Calculations with SCAN in VASP gave the density, formation energy and band gap shown below for 7 crystals of space group Cmcm.

| crystal | density (g/cm³) | formation energy (eV/atom) | band gap (eV) |
|---|---|---|---|
| NiC | 7.28 | 0.5950 | 0.00 |
| NiB | 7.36 | -0.2514 | 0.00 |
| HfSi2 | 8.14 | -0.5278 | 0.00 |
| InI | 5.28 | -0.6424 | 1.61 |
| TlCl | 6.56 | -1.1225 | 2.79 |
| CsLuCdSe3 | 5.88 | -1.4975 | 2.62 |
| CsLuCdS3 | 5.14 | -1.6251 | 3.18 |

Sorting by band gap shows a tendency: a larger band gap is usually paired with a lower formation energy. The tendency does not hold for TlCl and CsLuCdSe3. Although TlCl has the larger band gap, 2.79 eV against 2.62 eV, its formation energy of -1.1225 eV/atom is higher than the -1.4975 eV/atom of CsLuCdSe3.